Point defects in crystals that contain platinum, calculated change in volume per atom and distance to the site's neighbours

Listed are 13 point defects in crystals that contain platinum with their change in volume per atom and distance to the site's neighbours, as calculated with r2SCAN+D3(BJ) in GPAW.

| crystal | crystal structure | defect | change in volume (%) | mean distance to neighbours (Å) |
|---|---|---|---|---|
| PtTeSe | P3m1 | Al-doped, cell of 27 atoms | 1.649 | 2.62 |
| Pt3TeSe5 | P3m1 | 20% P | -3.344 | 2.42 |
| PtSe2 | CdI2 type | 16.7% P | -5.790 | 2.38 |
| TiPt3Se7S | Pm | 14.3% Br | 0.958 | 2.76 |
| TiPtS4 | P-3m1 | Cl-doped, cell of 24 atoms | 0.794 | 2.55 |
| PtSeS | P3m1 | 16.7% Sb | -0.610 | 2.61 |
| PtSnSe2S2 | P3m1 | Nb-doped, cell of 24 atoms | -0.763 | 2.55 |
| HfPtTeSe3 | Pm | 16.7% I | 5.240 | 2.86 |
| Pt3Se5S | R3 | 20% Bi | 1.902 | 2.72 |
| PtSnSe3S | Pm | 25% Al | -3.941 | 2.54 |
| Pt2SnSe6 | P-3m1 | 25% In | 1.182 | 2.72 |
| ZrPtTeSe3 | P3m1 | Bi-doped, cell of 24 atoms | -0.686 | 2.73 |
| ZrTiPt2Te8 | P2/m | 12.5% Bi | 0.978 | 2.77 |

Of the crystals listed, HfPtTeSe3 with 16.7% I has the largest distance to the site's neighbours (2.86 Å) and PtSe2 with 16.7% P the smallest distance to the site's neighbours (2.38 Å). The distance to the site's neighbours and the change in volume per atom largely follow each other: a larger distance to the site's neighbours usually comes with a larger change in volume per atom. An exception: the distance to the site's neighbours of TiPt3Se7S with 14.3% Br is larger than that of Al-doped PtTeSe (2.76 Å against 2.62 Å), whereas its change in volume per atom is smaller (0.958 % against 1.649 %). The distance to the site's neighbours is larger for ZrTiPt2Te8 with 12.5% Bi (2.77 Å) than for Pt3Se5S with 20% Bi (2.72 Å), but the change in volume per atom is smaller for ZrTiPt2Te8 with 12.5% Bi (0.978 %) than for Pt3Se5S with 20% Bi (1.902 %), so this pair is another exception. With almost equal distance to the site's neighbours, 2.55 Å for Cl-doped TiPtS4 and 2.54 Å for PtSnSe3S with 25% Al, the two differ clearly in change in volume per atom: 0.794 % against -3.941 %.